Table of band gaps: crystals that contain caesium

The following 12 crystals that contain caesium were calculated with optB88-vdW in SIESTA 5.4.2, and the table reports their band gaps. The crystal structures used here had previously been relaxed with PBEsol. The mean atomic mass is not a calculated result but follows directly from the chemical formula.

```
crystal     structure  mean atomic mass (u)  band gap (eV)
CsRbCu2O4        Amm2                    51            0.8
CsInCl4          R-3m                    65            1.2
CsSnI2Cl         Pmmm                   108            1.7
CsLiTa2O6       Fm-3m                    60            2.0
CsScCl4          R-3m                    53            2.8
Cs2LiInCl6      Fm-3m                    60            2.8
CsPbBr3          Pnma                   116            2.9
Cs2LiBiCl6      Fm-3m                    69            3.6
CsLaCl4          R-3m                    69            4.1
CsLuCl4          R-3m                    75            4.6
Cs2LiLaCl6      Fm-3m                    62            4.7
Cs2LiYCl6       Fm-3m                    57            4.8
```

Comparing the band gap with the mean atomic mass across the table reveals no consistent pattern. The largest band gap in the table belongs to Cs2LiYCl6 (4.8 eV), and the smallest to CsRbCu2O4 (0.8 eV).